**Computed volume per atom, density and formation energy of crystals that contain iridium**

This table gives calculated values of the volume per atom, density and formation energy for 13 crystals that contain iridium. All values come from r2SCAN calculations run in the unnamed code.

| crystal | volume per atom (Å³) | density (g/cm³) | formation energy (eV/atom) |
|---|---|---|---|
| La7Ir3 (P6_3mc) | 29.5 | 8.705 | −0.6385 |
| ThCdIr (P-62m) | 22.4 | 13.284 | −0.6661 |
| Al6CuIrMo (I4mm) | 17.0 | 5.571 | −0.2036 |
| PtIrMo6 (Pm-3) | 15.4 | 12.969 | −0.0867 |
| ZrIr6Si3Ge3 (P-6m2) | 15.3 | 12.910 | −0.3560 |
| TiIrRuW (P4mm) | 15.0 | 14.483 | −0.2263 |
| Al5Ir (Pmmm) | 14.9 | 6.077 | −0.3374 |
| TiCuIrW (P4mm) | 14.5 | 13.971 | −0.1678 |
| Ir3W (P6_3/mmc) | 14.4 | 21.863 | −0.3634 |
| Ir3Ru (Imm2) | 14.1 | 20.019 | 0.0186 |
| V5Ir (Cmmm) | 13.2 | 9.340 | −0.3555 |
| LiIr2Si (Heusler) | 12.0 | 14.508 | −0.7385 |
| ZnAlIr4B4 (C2/m) | 11.2 | 13.413 | −0.4117 |

The highest formation energy in the table belongs to Ir3Ru and the lowest formation energy to LiIr2Si. No clear connection between the formation energy and the volume per atom can be seen in this table.